Maximum atomic spin moment and gap between filled and empty levels for a set of point defects in crystals that contain barium

We calculated the maximum atomic spin moment and gap between filled and empty levels of 10 point defects in crystals that contain barium with PBE in VASP, and the table summarizes the results.

\begin{tabular}{lrrrr}
\hline
crystal & crystal structure & defect & max. spin moment of an atom (μB) & gap between filled and empty levels (eV) \\
\hline
BaFe2S4 & I4/m & Ba vacancy, cell of 27 atoms & 2.29 & 0.00 \\
BaPdF4 & I4/mcm & Ba vacancy, cell of 23 atoms & 0.40 & 0.00 \\
BaZrO3 & R-3m & 14.3\% Bi, −2\% biaxial strain in the (111) plane & 0.21 & 0.28 \\
Ba3SrNb2O9 & P-3m1 & Ge-doped, cell of 30 atoms & 0.19 & 0.00 \\
BaCuB2O5 & C2 & O vacancy (site 1 of 3), cell of 26 atoms & 0.57 & 0.51 \\
Ba2BiSbCl2O4 & Amm2 & Cl vacancy (21-fold site), cell of 29 atoms & 0.03 & 0.29 \\
Ba2ZrPbO6 & P4/mmm & As-doped, cell of 40 atoms & 0.33 & 0.00 \\
BaCoF4 & Cmc2\_1 & Cu interstitial, cell of 25 atoms & 2.62 & 0.09 \\
Ba2CoH6O6 & P2\_1/c & H vacancy (site 3 of 3), cell of 29 atoms & 2.79 & 0.14 \\
Ba2ZrSnO6 & P4/mmm & Sn vacancy, cell of 39 atoms & 0.34 & 0.00 \\
\hline
\end{tabular}

We see no clear trend connecting the maximum atomic spin moment to the gap between filled and empty levels here.